I ran r2SCAN calculations in VASP 6.6.1 for 10 crystals that contain barium, and the table collects the resulting elastic constant C12, band gap and Young's modulus.

| crystal | structure | C12 (GPa) | band gap (eV) | Young's modulus (GPa) |
|---|---|---|---|---|
| BaTiF6 | R-3m | 44.01 | 5.00 | 71.6 |
| BaSi2 | P4_132 | 38.37 | 0.18 | 94.8 |
| BaNb2PbO6 | Fm-3m | 115.50 | 0.00 | 181.6 |
| BaGeO3 | cubic perovskite | 115.50 | 0.00 | 296.5 |
| BaSrNb2O6 | Fm-3m | 104.50 | 0.00 | 239.6 |
| Ba6SiGeO2 | P4/mmm | 21.80 | 0.00 | 68.9 |
| Ba2CoWO6 | Fm-3m | 136.65 | 0.00 | 118.5 |
| Ba2WMoO6 | Fm-3m | 100.52 | 0.00 | 235.6 |
| Ba3SnO | Pm-3m | 22.94 | 0.00 | 68.1 |
| BaAgBi | P6_3/mmc | 32.08 | 0.00 | 61.1 |

BaGeO3 has the highest Young's modulus, at 296.5 GPa, while BaAgBi has the lowest, at 61.1 GPa. If you compare Young's moduli and elastic constants C12, the crystals with the higher Young's moduli mostly also have the higher elastic constants C12.

An example that does not fit is BaSrNb2O6 against Ba2CoWO6: 239.6 GPa against 118.5 GPa in Young's modulus, but 104.50 GPa against 136.65 GPa in elastic constant C12, so the elastic constant C12 of BaSrNb2O6 is lower. Splitting the table helps here: the 7 crystals that contain oxygen average 172.7 GPa in Young's modulus, the others 75.8 GPa.

These calculations do not show which of the crystals can be made in practice, and some are known only on paper.